The effective hole mass and band gap of 7 crystals that contain lanthanum appear in the table that follows. They come from calculations with TPSS, carried out in VASP. It should be borne in mind that the atomic positions and cell shapes come from a prior relaxation with PBEsol. The mean atomic mass is not a result of the calculations. It follows directly from the chemical formula.

```
crystal          hole mass (mₑ)  mean atomic mass (u)  band gap (eV)
LaBi3O8 (Cm)                2.8                    74            0.9
LaNbO4 (P-4m2)              9.2                    49            1.4
LaSb3O8 (Cm)                2.1                    53            1.6
La2SeO2 (P-3m1)             1.0                    78            2.6
La2TaNbO8 (P2)              1.9                    57            3.6
LaLuTaNbO8 (P2)             1.9                    60            3.6
LaP3O8 (Cm)                 1.8                    30            4.4
```

As a general tendency, where the band gap is larger, the effective hole mass is smaller. This does not hold for every pair. Although the band gap of La2TaNbO8 (3.6 eV) is larger than that of La2SeO2 (2.6 eV), the effective hole mass of La2TaNbO8 is larger: 1.9 mₑ against 1.0 mₑ.